Each of the 9 films with (010) faces in the table was calculated with PBE in VASP, and the table gives the resulting surface energy and work function.

```
crystal         crystal structure    film  surface energy (J/m²)  work function (eV)
Zr2CN(010)                   C2/m   8.2 Å                   2.90                 3.0
SrZrGaSb(010)                Amm2   4.2 Å                   1.06                 3.8
Ti6CN5(010)                  C2/m   4.5 Å                   2.76                 3.2
KCO2(010)                    Pbam  11.1 Å                   1.38                 3.9
ZrHf4C2N3(010)               Imm2   6.9 Å                   1.55                 2.6
FeCoB2(010)                  Amm2   5.7 Å                   3.16                 4.7
VW2Si4Ge2(010)               Fmmm   8.0 Å                   1.89                 4.3
TaNb3O8(010)                 Cmmm  10.5 Å                   0.88                 3.8
GaInN2(010)                  R-3m   9.5 Å                   1.16                 4.7
```

In surface energy, the table spans from TaNb3O8(010), at 0.88 J/m², up to FeCoB2(010), at 3.16 J/m². Knowing the surface energy of a crystal in this set says little about its work function.